Crystals of three elements: effective electron mass, minimum direct gap and volume per atom

For 8 crystals of three elements, the effective electron mass, minimum direct gap and volume per atom were calculated with SIESTA 5.4.2 at the revPBE level and are given in the table. The mean atomic mass given in the table is obtained from the formula, not from the calculations.

```
crystal           electron mass (mₑ)  minimum direct gap (eV)  volume per atom (Å³)  mean atomic mass (u)
VTl3Se4 (I-43m)                  1.6                     1.64                 32.45                   122
PdPbF4 (I4/mcm)                  1.2                     0.80                 17.03                    65
YHSe (P-6m2)                     0.3                     1.98                 17.18                    56
CdSnF6 (R-3)                     0.6                     3.64                 16.50                    43
MgRh2O4 (spinel)                 0.6                     1.08                 11.80                    42
YScN2 (P3m1)                     0.8                     2.19                 15.88                    40
ZrGeO4 (I4_1/a)                  0.8                     3.64                 11.00                    38
ZrGeO4 (Cmmm)                    0.3                     1.05                 11.79                    38
```

The largest volume per atom in the table is that of VTl3Se4, 32.45 Å³, and the smallest is that of ZrGeO4 (I4_1/a), 11.00 Å³. The mean atomic mass and the volume per atom tend to increase together: crystals with a higher mean atomic mass mostly have a larger volume per atom. The trend is broken by PdPbF4 and YHSe. With 65 u, PdPbF4 has a higher mean atomic mass than YHSe with 56 u, but the volume per atom of PdPbF4 (17.03 Å³) is smaller than that of YHSe (17.18 Å³). Of the crystals in the table, 3 contain oxygen. Their mean volume per atom is 11.53 Å³, while that of the others is 19.81 Å³.